The values in the table are not measured but calculated: volume per atom and density for 12 crystals that contain selenium, obtained with PBE+U in VASP.

```
crystal,volume per atom (Å³),density (g/cm³)
NaMn2InSe4 (I-42m),29.110,4.02
MnCdSe2 (Cm),28.373,4.76
Zn5PbTe3Se3 (P3m1),28.113,5.68
MgMnSe2 (P-4m2),26.967,3.65
TlCuSe2 (I-42d),26.664,6.63
Zn4TeSe3 (R3m),24.682,5.26
InCuSeS (Cc),23.670,5.08
CrAgSe2 (R3m),22.086,5.97
CuSe (P4_2/mmc),21.775,5.43
Zn2SeS (P3m1),21.456,4.68
Ti4TeSe3 (P-6m2),18.892,6.11
CaCuSeO (Pmmm),18.823,4.38
```

The density ranges from 3.65 g/cm³ for MgMnSe2 up to 6.63 g/cm³ for TlCuSe2. The density does not follow the volume per atom in any clear way for these crystals. The density of a crystal equals its mean atomic mass over its volume per atom. Taking the mass in u and the volume in Å³, we multiply by 1.6605 to obtain g/cm³.